The table lists the density, mean nearest-neighbour distance and formation energy of 7 crystals that contain molybdenum, calculated with r2SCAN in VASP.

| crystal | density (g/cm³) | mean nearest-neighbour distance (Å) | formation energy (eV/atom) |
|---|---|---|---|
| TiMoSi2 (Pmn2_1) | 5.76 | 2.51 | −0.525 |
| Mo2Si3Ge (Aem2) | 7.00 | 2.59 | −0.353 |
| Pt2Mo (Immm) | 17.76 | 2.73 | −0.390 |
| Nb5Pt2Mo (P-4m2) | 11.63 | 2.63 | −0.410 |
| W2MoSi3Ge3 (I4mm) | 9.93 | 2.61 | −0.140 |
| NbMo2N3 (P-6) | 8.19 | 2.04 | −0.708 |
| RuMoCN (P3m1) | 9.18 | 2.10 | 0.006 |

Broadly, density and mean nearest-neighbour distance rise together, so a higher density usually means a larger mean nearest-neighbour distance. Compare NbMo2N3 and TiMoSi2: the density is 8.19 g/cm³ against 5.76 g/cm³, so higher for NbMo2N3, but the mean nearest-neighbour distance of NbMo2N3, 2.04 Å, is smaller than the 2.51 Å of TiMoSi2. The mean nearest-neighbour distance ranges from 2.04 Å for NbMo2N3 to 2.73 Å for Pt2Mo.